**Minimum direct gaps in a set of crystals that contain selenium**

This table holds calculated minimum direct gaps for 8 crystals that contain selenium. The method was rSCAN, run in VASP 6.6.1. Before these calculations, each crystal structure had been relaxed with PBE+D3(BJ). Bear in mind that the mean atomic mass is not a computed value. The formula fixes it.

```
crystal      structure  minimum direct gap (eV)  mean atomic mass (u)
GaTlSeS            R3m                      0.3                    96
BiSb3Te4Se2         Pm                      0.3                   124
HfPtSe4           P2/m                      0.6                   115
Sn2Se3S           C2/m                      1.0                    84
W3MoSe2S6         P3m1                      1.2                    83
WMoTeSe3          P3m1                      1.4                   107
PtSnSeS3          P3m1                      1.4                    81
SnSeS               Cc                      1.5                    77
```

For the 3 crystals that contain tin, the minimum direct gap averages 1.3 eV. For all the others it averages 0.8 eV. Here mean atomic mass and minimum direct gap mostly move in opposite directions. A higher mean atomic mass usually comes with a smaller minimum direct gap. WMoTeSe3 is an exception. Its mean atomic mass is higher than that of Sn2Se3S (107 u against 84 u). Yet its minimum direct gap is larger: 1.4 eV against 1.0 eV.